### Calculated bulk modulus and elastic constant C13 of crystals that contain molybdenum

The following 10 crystals that contain molybdenum were calculated with PBEsol in the unnamed code, and the table gives their bulk modulus and elastic constant C13.

| crystal | bulk modulus (GPa) | C13 (GPa) |
|---|---|---|
| CoNi2Mo2Si4 (P3m1) | 192.09 | 146.3 |
| TaNb4Mo5 (P4/mmm) | 236.57 | 149.2 |
| WMoN2 (P-3m1) | 396.79 | 245.0 |
| Al2RhMo (P4/mmm) | 193.31 | 141.4 |
| Ti3Mo3C2O4 (P-3m1) | 269.88 | 177.9 |
| TaWMoAs3 (P3m1) | 200.94 | 166.4 |
| Ti3Al2Mo3 (R32) | 170.86 | 127.3 |
| ZrMo2CN2 (P3m1) | 308.03 | 241.7 |
| MgMoO4 (I4_1/a) | 102.28 | 78.5 |
| TiAl5WMo (P4/mmm) | 145.02 | 101.3 |

In general, the elastic constant C13 is higher where the bulk modulus is higher. The relation is a tendency, not a rule. TaNb4Mo5 and TaWMoAs3 do not follow this tendency. TaNb4Mo5 has the higher bulk modulus (236.57 GPa against 200.94 GPa), but its elastic constant C13 (149.2 GPa) is lower than that of TaWMoAs3 (166.4 GPa). At the upper end of the elastic constant C13 range is WMoN2 with 245.0 GPa. At the lower end is MgMoO4 with 78.5 GPa.